### Films that contain palladium and their calculated work function and surface energy

For 15 films that contain palladium, we calculated the work function and surface energy with r2SCAN, using GPAW 26.7.0, and collect the results in the following table.

| crystal | crystal structure | film | work function (eV) | surface energy (J/m²) |
|---|---|---|---|---|
| PdP2(100) | C2/c | 11.8 Å | 5.20 | 1.13 |
| Ag2PdO2(010) | Immm | 4.6 Å | 4.99 | 0.93 |
| PdSe2(001) | Pa-3 | 9.4 Å | 4.96 | 0.26 |
| PdRuGe2(010) | Pmn2_1 | 5.8 Å | 4.85 | 2.03 |
| PdPtSi2(010) | Pmc2_1 | 12.0 Å | 4.79 | 2.05 |
| PdTeSe(11-20) | P3m1 | 9.8 Å | 4.68 | 0.59 |
| Rb2Pd3Se4(010) | Fddd | 8.5 Å | 4.48 | 0.78 |
| PdRuSiGe(100) | P2_1 | 9.6 Å | 4.39 | 1.37 |
| PdIrGe2(010) | Pmc2_1 | 12.4 Å | 4.38 | 1.58 |
| LaPd2Sb2(100) | P4/nmm | 4.6 Å | 4.33 | 0.69 |
| Ag3Pd(11-20) | P-6m2 | 8.4 Å | 4.27 | 1.22 |
| NiPdGe2(010) | Pmc2_1 | 12.0 Å | 4.26 | 1.55 |
| Cs2PdPt2Se4(110) | Fmmm | 11.4 Å | 4.03 | 0.81 |
| LaPd2Ge2(100) | I4/mmm | 6.5 Å | 3.94 | 1.32 |
| SrPd2P2(100) | I4/mmm | 6.3 Å | 3.71 | 0.95 |

The largest work function in the table belongs to PdP2(100), with 5.20 eV, and the smallest work function to SrPd2P2(100), with 3.71 eV. The surface energy does not follow the work function in any obvious way here. PdIrGe2(010) and LaPd2Sb2(100) have nearly the same work function (4.38 eV and 4.33 eV), but their surface energy differs clearly: 1.58 J/m² for PdIrGe2(010) and 0.69 J/m² for LaPd2Sb2(100).